I ran LDA calculations in VASP for 10 crystals of space group C2/m, and the table below gives the formation energy and mean nearest-neighbour distance that came out of them.

| crystal | formation energy (eV/atom) | mean nearest-neighbour distance (Å) |
|---|---|---|
| Hf2Ta3 | 0.09 | 2.817 |
| CsK4 | 0.01 | 4.342 |
| KYAl8 | -0.11 | 2.700 |
| Ni2Pt2W | -0.26 | 2.567 |
| TiNbSi4 | -0.58 | 2.476 |
| VMo3N2 | -0.74 | 2.024 |
| LiAsI4 | -0.89 | 2.845 |
| Co3PdPt2O6 | -1.19 | 1.895 |
| La2Sc2InN5 | -1.45 | 2.292 |
| Cr3SnO8 | -2.13 | 1.885 |

The highest formation energy belongs to Hf2Ta3 and the lowest formation energy belongs to Cr3SnO8, with values of 0.09 eV/atom and -2.13 eV/atom. The mean nearest-neighbour distance follows the formation energy fairly well, in the sense that crystals whose formation energy is higher mostly have a larger mean nearest-neighbour distance too. An example that does not follow the pattern is Ni2Pt2W, whose formation energy of -0.26 eV/atom exceeds the -0.89 eV/atom of LiAsI4, while the mean nearest-neighbour distance of Ni2Pt2W (2.567 Å) is smaller than that of LiAsI4 (2.845 Å).